We calculated the maximum atomic spin moments for 7 crystals that contain copper and collected the results in the table below. The method was AM05, and the program was Quantum ESPRESSO. The structures used here came from an earlier relaxation with PBE. Note for beginners: the mean atomic mass was obtained from the chemical formula alone, not from the calculations.

```
crystal	mean atomic mass (u)	max. spin moment of an atom (μB)
LaMnCu (Imma)	85.80	3.13
Ni2Cu3Ir (P3m1)	83.37	0.63
Co3Cu (R-3m)	60.09	1.75
Cu3Pt2Ir (P3m1)	128.84	0.30
Co3Cu2 (P3m1)	60.78	1.73
Sr2CuWO6 (I4/m)	51.86	0.45
NiCu3PtIr (P3m1)	106.11	0.64
```

Looking down the maximum atomic spin moment column, we found the largest value for LaMnCu (3.13 μB) and the smallest for Cu3Pt2Ir (0.30 μB). We also compared the maximum atomic spin moment with the mean atomic mass, but in this table the two showed no clear relation. Averaged over the 3 crystals that contain iridium, the maximum atomic spin moment was 0.52 μB. Averaged over the others, it was 1.76 μB.